This table contains calculated work function and density of states near the Fermi level for 10 films with (110) faces. Method: r2SCAN. Program: VASP 6.6.1. The crystal structures were relaxed beforehand with PBE.

```
crystal,crystal structure,film,work function (eV),DOS within 0.2 eV of the Fermi level (states/eV per atom)
HfTi2CN2(110),I4/mmm,6.6 Å,2.95,0.27
TiTaC2(110),P4/mmm,11.0 Å,3.62,0.29
SrSi2(110),I4_1/amd,7.9 Å,3.37,0.46
Li3Hg(110),Fm-3m,9.2 Å,3.27,0.47
TiMoSi2Ge2(110),F222,6.3 Å,4.31,0.59
WSiGe(110),I4mm,7.0 Å,4.38,0.59
TiRu(110),CsCl type,10.9 Å,4.57,0.63
CoNiCu(110),I4mm,8.8 Å,4.59,0.85
NiPtRu2(110),P4mm,9.5 Å,5.04,1.22
NiCuRu(110),I4mm,9.1 Å,4.69,1.35
```

Of all entries, NiCuRu(110) has the highest density of states near the Fermi level, 1.35 states/eV per atom, and HfTi2CN2(110) the lowest density of states near the Fermi level, 0.27 states/eV per atom. The table shows a tendency for the work function to be larger in crystals whose density of states near the Fermi level is higher. The tendency does not hold in every case. Compare Li3Hg(110) and TiTaC2(110): the former has the higher density of states near the Fermi level (0.47 states/eV per atom against 0.29 states/eV per atom), but its work function is smaller (3.27 eV against 3.62 eV).